This page collects 9 crystals of space group I4/mmm together with their densities of states near the Fermi level, which we calculated with r2SCAN using VASP. Before these calculations, all structures were relaxed with PBEsol. Note on the columns: the mean atomic mass follows from the formula alone and does not depend on the calculations.

| crystal | mean atomic mass (u) | DOS within 0.2 eV of the Fermi level (states/eV per atom) |
|---|---|---|
| Zr2HfN3 | 67 | 0.297 |
| CdHg3 | 179 | 0.315 |
| TiGa3 | 64 | 0.334 |
| Mg2Al5 | 26 | 0.369 |
| Hf2Cu | 140 | 0.457 |
| Al8Co | 31 | 0.527 |
| Zr2W3N5 | 80 | 0.534 |
| V4Zn5 | 59 | 0.657 |
| VPt3 | 159 | 0.748 |

Of all the crystals in the table, VPt3 has the highest density of states near the Fermi level at 0.748 states/eV per atom, while Zr2HfN3 has the lowest at 0.297 states/eV per atom. No clear trend links the density of states near the Fermi level to the mean atomic mass in the data shown here.